Calculated values of band gap, mean nearest-neighbour distance and density follow for 8 crystals that contain strontium. Method: BEEF-vdW. Program: VASP 6.6.1. Unlike the other columns, mean atomic mass is not a calculated value. It is set by the formula.

| crystal | structure | mean atomic mass (u) | band gap (eV) | mean nearest-neighbour distance (Å) | density (g/cm³) |
|---|---|---|---|---|---|
| SrCu2O3 | Cmmm | 43.78 | 0.00 | 2.051 | 5.20 |
| Sr2PbO4 | I4/mmm | 63.78 | 1.18 | 2.227 | 6.20 |
| SrBiAsO6 | P312 | 51.95 | 1.48 | 1.994 | 5.76 |
| SrMg2As2 | P-3m1 | 57.21 | 1.49 | 2.810 | 3.69 |
| Sr2SnO4 | I4/mmm | 51.14 | 2.57 | 2.176 | 5.46 |
| Sr2NbAlO6 | Fm-3m | 39.11 | 3.03 | 2.111 | 5.33 |
| SrHf2PbO6 | Imm2 | 74.78 | 3.55 | 2.194 | 8.78 |
| Sr2SiO4 | I4/mmm | 38.19 | 4.20 | 2.052 | 5.08 |

In this table the band gap and the mean atomic mass show no clear relation. Sr2SiO4 has the largest band gap in the table, at 4.20 eV. SrCu2O3 has the smallest, at 0.00 eV.